## Calculated values of minimum optical phonon frequency, lattice parameter a, density of states near the Fermi level and density across crystals of space group I-4m2 that contain carbon

We compute the minimum optical phonon frequency, lattice parameter a, density of states near the Fermi level and density of 6 crystals of space group I-4m2 that contain carbon with PBE, using the unnamed plane-wave code, and collect the results in the table below.

| crystal | min. optical phonon at Γ (cm⁻¹) | a (Å) | DOS within 0.2 eV of the Fermi level (states/eV per atom) | density (g/cm³) |
|---|---|---|---|---|
| Si3GeC2 | 121.4 | 3.28 | 0.2 | 3.739 |
| ZrZnAgC2 | 30.8 | 4.06 | 0.4 | 5.004 |
| GeSn3C2 | 61.2 | 3.85 | 0.1 | 6.162 |
| Ti2Mo2CN | 124.3 | 4.24 | 0.8 | 6.804 |
| GePb3C2 | 35.5 | 3.94 | 0.2 | 8.374 |
| WMoC | 126.7 | 4.31 | 0.4 | 12.973 |

With 0.8 states/eV per atom, Ti2Mo2CN reaches the highest density of states near the Fermi level of the set. GeSn3C2 marks the other end with 0.1 states/eV per atom. The density of states near the Fermi level and the lattice parameter a follow a common trend: where the density of states near the Fermi level is higher, the lattice parameter a is usually larger too. Si3GeC2 and GeSn3C2 illustrate a departure: the density of states near the Fermi level is 0.2 states/eV per atom for Si3GeC2 and 0.1 states/eV per atom for GeSn3C2, but the lattice parameter a of Si3GeC2 (3.28 Å) is smaller than that of GeSn3C2 (3.85 Å). The 3 crystals that contain germanium have a mean density of states near the Fermi level of 0.2 states/eV per atom, and the remaining ones a mean density of states near the Fermi level of 0.5 states/eV per atom.